# Computed band gaps for a set of crystals that contain silicon

The following table gives 13 crystals that contain silicon together with their band gaps, as obtained from PBE+D3 calculations run in Quantum ESPRESSO 7.5. The structures themselves come from an earlier relaxation with PBEsol, not from the method used for the properties. Unlike the other columns, the mean atomic mass needs no calculation of this kind, since it is fixed by the formula.

\begin{tabular}{lrrr}
\hline
crystal & structure & mean atomic mass (u) & band gap (eV) \\
\hline
Si2CO6 & C222 & 18.24 & 6.1 \\
SiO2 & P3\_121 & 20.03 & 5.8 \\
Mg2SiO4 & Pnma & 20.10 & 4.9 \\
Mg2SiO4 & P-3m1 & 20.10 & 4.8 \\
Si3GeO8 & Cmmm & 23.74 & 3.9 \\
In2SiGeO7 & Cm & 40.21 & 2.6 \\
SiSnC2 & Cm & 42.70 & 2.3 \\
SiGe3O8 & R-3 & 31.16 & 1.7 \\
SiC & zinc blende & 20.05 & 1.4 \\
ZnCu2SiSe4 & I-4 & 67.06 & 0.7 \\
Si3PbC4 & Amm2 & 42.44 & 0.7 \\
Si4GeC3 & Amm2 & 27.63 & 0.0 \\
SiGe5Sb8 & Pm & 97.52 & 0.0 \\
\hline
\end{tabular}

The band gap runs against the mean atomic mass here. In most pairs of crystals, the one with the higher mean atomic mass has the smaller band gap. One exception is worth pointing out: SiSnC2 has a higher mean atomic mass than Si4GeC3 (42.70 u against 27.63 u), but its band gap is larger, 2.3 eV compared with 0.0 eV. If we separate out the 7 crystals that contain oxygen, their band gap averages 4.3 eV, against 0.8 eV for the others.